Calculations with PBEsol in GPAW gave the work function and mean nearest-neighbour distance listed here for 6 films with (111) faces that contain gallium.

| crystal | crystal structure | film | work function (eV) | mean nearest-neighbour distance (Å) |
|---|---|---|---|---|
| Li4Zn3Ga(111) | – | 14 Å, Ga at the surface | 4.371 | 2.580 |
| Ga4Au3Sb2(111) | – | 10 Å, Sb at the surface | 4.203 | 2.646 |
| LuGa3(111) | Cu3Au type | 9.6 Å | 4.170 | 2.875 |
| Ga4In2Au3(111) | – | 10 Å, In at the surface | 4.054 | 2.667 |
| LiGa3(111) | Cu3Au type | 7.0 Å | 4.023 | 2.839 |
| YGa3(111) | Cu3Au type | 12.2 Å | 3.954 | 2.893 |

Li4Zn3Ga(111) has the largest work function, 4.371 eV, while YGa3(111) has the smallest, 3.954 eV. The mean nearest-neighbour distance and the work function tend to move in opposite directions: a larger mean nearest-neighbour distance usually goes with a smaller work function. The tendency does not hold for LuGa3(111) and Ga4In2Au3(111). Although the mean nearest-neighbour distance of LuGa3(111), 2.875 Å, is larger than that of Ga4In2Au3(111), 2.667 Å, its work function of 4.170 eV is larger than the 4.054 eV of Ga4In2Au3(111).